**Results for films with (001) faces: mean nearest-neighbour distance and surface energy**

For 14 films with (001) faces, the mean nearest-neighbour distance and surface energy were calculated with PBEsol in GPAW 26.7.0. The results are given in the following table.

| crystal | crystal structure | film | mean nearest-neighbour distance (Å) | surface energy (J/m²) |
|---|---|---|---|---|
| PbTe(001) | rock salt | 16.1 Å | 3.11 | 0.243 |
| GaInBi2(001) | P-4m2 | 4.8 Å | 3.00 | 0.318 |
| GeSb(001) | rock salt | 8.6 Å | 2.79 | 0.427 |
| ReTeS(001) | F-43m | 5.0 Å | 2.44 | 0.672 |
| YAs(001) | rock salt | 8.7 Å | 2.83 | 0.780 |
| InN(001) | rock salt | 13.9 Å | 2.31 | 0.934 |
| MgF2(001) | rutile | 7.6 Å | 1.92 | 1.057 |
| CoIrGe2(001) | P2_1 | 9.6 Å | 2.40 | 1.385 |
| ZnCu2(001) | Cmcm | 9.2 Å | 2.52 | 1.600 |
| SnO2(001) | Pa-3 | 10.2 Å | 2.03 | 1.635 |
| Zn2PdPt(001) | Cmcm | 4.0 Å | 2.61 | 1.693 |
| Zn2C(001) | P4_2/mnm | 4.9 Å | 1.92 | 1.745 |
| Fe(001) | bcc | 9.8 Å | 2.42 | 3.012 |
| Ta2NbC3(001) | Immm | 14.2 Å | 2.17 | 3.718 |

In general, crystals with a higher surface energy have a smaller mean nearest-neighbour distance, although the relation is not strict. The tendency is not followed by Fe(001) and MgF2(001). Here Fe(001) has the higher surface energy, 3.012 J/m² compared with 1.057 J/m², while its mean nearest-neighbour distance of 2.42 Å is larger than the value of 1.92 Å for MgF2(001).